Calculated effective hole mass and mean nearest-neighbour distance of crystals that contain silicon

For 9 crystals that contain silicon, the effective hole mass and mean nearest-neighbour distance given below were obtained from HSE06 calculations performed with VASP 6.6.1.

```
crystal              hole mass (mₑ)  mean nearest-neighbour distance (Å)
SiSn (zinc blende)             0.13                               2.5999
Be2SiSnSbAs3 (P1)              0.18                               2.3359
Be2SiSnAs4 (I-4)               0.21                               2.3113
Ca2SiO4 (I4/mmm)               1.08                               1.9433
AlIn2Si3C3N3 (P31m)            0.49                               1.8753
Al2InSi3C3N3 (P31m)            0.69                               1.8594
SiSn3O8 (P3m1)                 2.95                               1.7759
Si3N4 (P6_3/m)                 0.96                               1.7290
SiO2 (P4_12_12)                1.67                               1.6090
```

For most of the crystals, a larger mean nearest-neighbour distance goes together with a smaller effective hole mass. An exception is Ca2SiO4: its mean nearest-neighbour distance (1.9433 Å) is larger than that of Al2InSi3C3N3 (1.8594 Å), yet its effective hole mass (1.08 mₑ) is larger than that of Al2InSi3C3N3 (0.69 mₑ).

Among the crystals considered, SiSn3O8 has the largest effective hole mass (2.95 mₑ) and SiSn the smallest (0.13 mₑ). Averaged over the 3 crystals that contain oxygen, the effective hole mass is 1.90 mₑ, and over the others 0.44 mₑ.